The values in this table come from r2SCAN calculations in the unnamed code and cover the maximum atomic spin moment and density of states near the Fermi level of 7 point defects in crystals that contain iron. The crystal structures come from a prior relaxation with PBEsol.

| crystal | crystal structure | defect | max. spin moment of an atom (μB) | DOS within 0.4 eV of the Fermi level (states/eV per atom) |
|---|---|---|---|---|
| Fe2B | I4/mcm | B-on-Fe antisite, cell of 24 atoms | 2.379 | 0.5 |
| Fe2Ni | Immm | N interstitial, cell of 28 atoms | 2.876 | 0.7 |
| Ba2NbFeO6 | P4/mmm | Ba vacancy, cell of 29 atoms | 3.451 | 0.1 |
| Cr2FeS4 | spinel | Cr vacancy, cell of 27 atoms | 3.317 | 0.3 |
| FeNi6Pt | P4/mmm | Fe-on-Ni antisite (next to 8 Ni and 4 Pt), cell of 32 atoms | 3.175 | 0.9 |
| Sr3Fe2Cl2O5 | I4/mmm | 25% Te | 3.489 | 0.3 |
| FeGe | P2_13 | Ge vacancy, cell of 31 atoms | 2.218 | 0.7 |

The table shows a tendency for the density of states near the Fermi level to decrease as the maximum atomic spin moment increases. Counter to this tendency, the density of states near the Fermi level of the Fe-on-Ni antisite in FeNi6Pt (0.9 states/eV per atom) is higher than that of the B-on-Fe antisite in Fe2B (0.5 states/eV per atom), even though the maximum atomic spin moment of the Fe-on-Ni antisite in FeNi6Pt is larger (3.175 μB vs 2.379 μB). The largest maximum atomic spin moment belongs to Sr3Fe2Cl2O5 with 25% Te (3.489 μB), the smallest to the Ge vacancy in FeGe (2.218 μB).